The following table gives substitution energy and maximum gap near the Fermi level for each of 12 fluorine-doped crystals, as calculated at the PBEsol level in Quantum ESPRESSO.

| crystal | crystal structure | defect | substitution energy (eV) | max. gap near the Fermi level (eV) |
|---|---|---|---|---|
| Al2O3 | R-3c | F-doped, cell of 40 atoms | 4.08 | 5.44 |
| Li3ClO | Pm-3m | F-doped, cell of 40 atoms | 1.88 | 4.48 |
| SrHfO3 | I4/mcm | F-doped, cell of 30 atoms | 1.82 | 4.28 |
| TiO2 | C2 | F-doped, cell of 24 atoms | 0.83 | 3.57 |
| Ba2ZrTiO6 | P4mm | F-doped, cell of 40 atoms | -0.27 | 2.42 |
| ScAlIn2O6 | P-6m2 | F-doped, cell of 30 atoms | 0.55 | 1.99 |
| ScAlCu2O4 | P-3m1 | F-doped, cell of 32 atoms | 1.62 | 1.63 |
| MgZnO2 | P-6m2 | F-doped, cell of 32 atoms | 0.44 | 1.11 |
| MgZn3O4 | Cm | F-doped, −2.4% biaxial strain in the (11-20) plane, cell of 32 atoms | 0.34 | 0.90 |
| IClO | R-3 | F-doped, cell of 36 atoms | -0.71 | 0.83 |
| ZnO | P4_2/mnm | F-doped, cell of 32 atoms | 0.03 | 0.66 |
| Sr2PdO3 | Immm | F-doped, cell of 30 atoms | -1.17 | 0.23 |

When the crystals are compared pairwise, the one with the higher substitution energy mostly has the larger maximum gap near the Fermi level too. Against this trend, F-doped MgZnO2 has a higher substitution energy than F-doped Ba2ZrTiO6 (0.44 eV versus -0.27 eV), and still the maximum gap near the Fermi level of F-doped MgZnO2 is smaller: 1.11 eV against 2.42 eV.

The highest substitution energy in the table belongs to F-doped Al2O3, at 4.08 eV, and the lowest to F-doped Sr2PdO3, at -1.17 eV. The 3 crystals that contain aluminium have a mean substitution energy of 2.08 eV, the others one of 0.35 eV.

The defects are treated as neutral. Atoms added or removed are exchanged with the pure elements, and the energies are given on that basis.